### Notes on nitrogen vacancies: outward shift of the neighbours, defect formation energy and maximum shift of a host atom

This table gives the outward shift of the neighbours, defect formation energy and maximum shift of a host atom of 7 nitrogen vacancies. The values are results of calculations with MACE-MPA-0 in MACE.

| crystal | crystal structure | defect | mean outward shift of neighbours (Å) | defect formation energy (eV) | max. shift of a host atom (Å) |
|---|---|---|---|---|---|
| Zr2AlN | P6_3/mmc | N vacancy, cell of 31 atoms | 0.024 | 4.059 | 0.05 |
| ZrHf3CN3 | I4mm | N vacancy (next to 4 Hf and 2 Zr), cell of 31 atoms | 0.040 | 3.703 | 0.06 |
| Zr2Hf3N5 | Immm | N vacancy (site 2 of 3), cell of 29 atoms | 0.031 | 3.152 | 0.05 |
| Ti2CN | Pmm2 | N vacancy, cell of 31 atoms | 0.078 | 2.923 | 0.13 |
| Si5GeN8 | Pm | N vacancy (site 7 of 8), cell of 27 atoms | -0.084 | 2.852 | 0.15 |
| ZrTiNbN3 | Imm2 | N vacancy (site 1 of 3), cell of 29 atoms | -0.011 | 1.974 | 0.14 |
| Ge3N4 | P31c | N vacancy (site 4 of 4), cell of 27 atoms | -0.103 | 1.702 | 0.10 |

The mean maximum shift of a host atom is 0.08 Å among the 4 crystals that contain zirconium. It is 0.13 Å among all other entries. An inverse trend is visible. Crystals with a higher defect formation energy mostly show a smaller maximum shift of a host atom. The N vacancy in Si5GeN8 is an exception. Its defect formation energy is higher than that of the N vacancy in Ge3N4 (2.852 eV against 1.702 eV). Yet its maximum shift of a host atom, 0.15 Å, is larger than that of the N vacancy in Ge3N4, 0.10 Å.